## Values of volume per atom and elastic constant C13 in crystals that contain carbon

Below are 10 crystals that contain carbon with their volume per atom and elastic constant C13, each calculated with PET-OMAD-S using UPET.

| crystal | structure | volume per atom (Å³) | C13 (GPa) |
|---|---|---|---|
| Ta2VC3 | P-3m1 | 10.2 | 217 |
| MoC | WC type | 10.2 | 181 |
| TiRuCN | R3m | 9.8 | 151 |
| TiTaWC3 | I4mm | 10.4 | 137 |
| HfNbSiC | R3m | 14.5 | 127 |
| Zr3Hf3Al6C10 | P-3m1 | 11.9 | 97 |
| Hf2Ti2CN | I-4m2 | 14.3 | 87 |
| Y6GaPbC2 | P4/mmm | 22.6 | 26 |
| Na2PdC2 | P-3m1 | 18.0 | 17 |
| Ge5C7 | P3m1 | 11.3 | 9 |

No crystal here exceeds Y6GaPbC2 in volume per atom (22.6 Å³), and none falls below TiRuCN (9.8 Å³). The table shows a tendency for the elastic constant C13 to be lower when the volume per atom is larger. HfNbSiC runs against this trend. Its volume per atom is larger than that of Ge5C7 (14.5 Å³ against 11.3 Å³), yet its elastic constant C13 is higher (127 GPa against 9 GPa).